### Calculated lattice parameter a, c-axis product of resistivity and mean free path and density of states near the Fermi level for crystals of space group R3m that contain carbon

This table records the lattice parameter a, c-axis product of resistivity and mean free path and density of states near the Fermi level obtained for 10 crystals of space group R3m that contain carbon. All values were calculated with PBEsol in VASP 6.6.1.

```
crystal   a (Å)  c-axis product of resistivity and mean free path (×10⁻¹⁶ Ω m²)  DOS within 0.2 eV of the Fermi level (states/eV per atom)
TiVMoC2    3.00                                                           13.04                                                        0.4
HfVMoC2    3.09                                                           18.12                                                        0.3
TaNbC2     3.39                                                           10.62                                                        0.4
HfSiCN     2.99                                                           11.28                                                        0.3
NbCrCN     3.06                                                           18.02                                                        0.4
TiNbAsC    3.24                                                           60.29                                                        0.4
NbWC       3.03                                                            8.26                                                        0.6
TiNbMoC2   3.09                                                           14.60                                                        0.4
TaNbMoC2   3.10                                                            7.26                                                        0.5
TiTaC      3.09                                                            7.91                                                        0.7
```

A larger c-axis product of resistivity and mean free path generally went together with a lower density of states near the Fermi level. TiNbAsC was an exception when compared with HfSiCN. Its c-axis product of resistivity and mean free path was larger, 60.29 ×10⁻¹⁶ Ω m² against 11.28 ×10⁻¹⁶ Ω m², and yet its density of states near the Fermi level was higher, 0.4 states/eV per atom against 0.3 states/eV per atom. TiNbAsC had the largest c-axis product of resistivity and mean free path in the table (60.29 ×10⁻¹⁶ Ω m²), and TaNbMoC2 had the smallest c-axis product of resistivity and mean free path (7.26 ×10⁻¹⁶ Ω m²).